Computed defect formation energy and maximum shift of a host atom across potassium interstitials

Each row below is one of 6 potassium interstitials, with its defect formation energy and maximum shift of a host atom as calculated by UPET using PET-OMat-S.

| crystal | crystal structure | defect | defect formation energy (eV) | max. shift of a host atom (Å) |
|---|---|---|---|---|
| BaSi2 | P4_332 | K interstitial, cell of 25 atoms | 4.127 | 0.6 |
| K5Br2Cl3 | C2/m | K interstitial, cell of 31 atoms | 1.510 | 0.6 |
| Cu3AsS4 | P-43m | K interstitial, cell of 33 atoms | 1.009 | 1.6 |
| K2PdC2 | P-3m1 | K interstitial, cell of 31 atoms | 0.484 | 0.7 |
| KNaSb2O6 | R3 | K interstitial, cell of 31 atoms | -0.502 | 2.1 |
| KNaH2S2 | Pm | K interstitial, cell of 37 atoms | -0.568 | 2.2 |

There is a general trend in the table for the maximum shift of a host atom to be smaller where the defect formation energy is higher. The trend does not hold for the K interstitial in Cu3AsS4 and the K interstitial in K2PdC2. The K interstitial in Cu3AsS4 has a higher defect formation energy than the K interstitial in K2PdC2 (1.009 eV and 0.484 eV). Its maximum shift of a host atom of 1.6 Å is still larger than the 0.7 Å of the K interstitial in K2PdC2. Of all entries, the K interstitial in KNaH2S2 has the lowest defect formation energy and the K interstitial in BaSi2 the highest, at -0.568 eV and 4.127 eV respectively.

Defect energies are given for neutral defects, with atoms exchanged with the pure elements.